Calculations with PBEsol in the unnamed code yield the volume per atom and density of states near the Fermi level for 13 crystals that contain potassium. These values make up the table.

| crystal | structure | volume per atom (Å³) | DOS within 0.2 eV of the Fermi level (states/eV per atom) |
|---|---|---|---|
| K2Br3 | R-3c | 35.1 | 1.06 |
| K2RhF6 | P-3m1 | 14.6 | 0.79 |
| KBaHf2O6 | Fm-3m | 14.3 | 0.64 |
| KPbAs | P4_2/mmc | 34.5 | 0.58 |
| KHg2 | Imma | 30.0 | 0.53 |
| KMg7 | P-6m2 | 26.0 | 0.48 |
| KLaCrO3 | Imm2 | 14.4 | 0.39 |
| KLaTi2Se6 | P4/mmm | 24.2 | 0.33 |
| KCrBiO3 | Imm2 | 14.7 | 0.26 |
| KWO3 | cubic perovskite | 12.0 | 0.20 |
| KCuSbO3 | Imm2 | 13.7 | 0.20 |
| KScCuO3 | Imm2 | 12.1 | 0.17 |
| KYCuO3 | Imm2 | 13.1 | 0.16 |

Where the volume per atom is larger, the density of states near the Fermi level is usually higher too. KLaTi2Se6 and KBaHf2O6 form an exception. The volume per atom of KLaTi2Se6 (24.2 Å³) is larger than that of KBaHf2O6 (14.3 Å³). Even so, the density of states near the Fermi level of KLaTi2Se6 (0.33 states/eV per atom) is lower than that of KBaHf2O6 (0.64 states/eV per atom). With a volume per atom of 35.1 Å³, K2Br3 is close to KPbAs at 34.5 Å³. Its density of states near the Fermi level of 1.06 states/eV per atom, however, lies well apart from the 0.58 states/eV per atom of KPbAs.